The data cover 8 crystals that contain aluminium. Their mean nearest-neighbour distance, formation energy and density were computed in VASP 6.6.1 at the PBEsol level. The mean atomic mass is not a result of the calculations. It follows from the formula.

```
crystal,structure,mean nearest-neighbour distance (Å),formation energy (eV/atom),mean atomic mass (u),density (g/cm³)
Al3Ga2InN6,P3m1,1.9249,-0.9125,34.94,5.02
AlBiO3,R-3,1.9401,-2.1641,56.79,6.68
Al2FeCo4Mo,R-3m,2.4434,-0.2700,55.19,7.78
AlSbAsP,Pmn2_1,2.4855,-0.0481,63.66,4.30
Li4AlAgAu2,R-3m,2.6016,-0.3687,69.57,8.07
Hf3V2Al3,P6_3/mcm,2.6844,-0.2776,89.79,8.76
NaLuAl4,Pm,2.8493,0.0281,50.98,4.22
ZrHf4Al3,P-6m2,2.9713,-0.2185,110.77,9.45
```

A larger mean nearest-neighbour distance tends to go with a higher formation energy. The rule does not hold for every pair. Li4AlAgAu2 and Al2FeCo4Mo form an exception. The mean nearest-neighbour distance of Li4AlAgAu2 is 2.6016 Å, against 2.4434 Å for Al2FeCo4Mo. The formation energy of Li4AlAgAu2 is −0.3687 eV/atom, which is lower than the −0.2700 eV/atom of Al2FeCo4Mo. Al3Ga2InN6 and AlBiO3 agree closely in mean nearest-neighbour distance, with 1.9249 Å and 1.9401 Å. They differ clearly in formation energy, with −0.9125 eV/atom and −2.1641 eV/atom. ZrHf4Al3 has the largest mean nearest-neighbour distance, with 2.9713 Å. Al3Ga2InN6 has the smallest, with 1.9249 Å.

Not every crystal listed here is known to be synthesizable. Some exist only as calculated structures.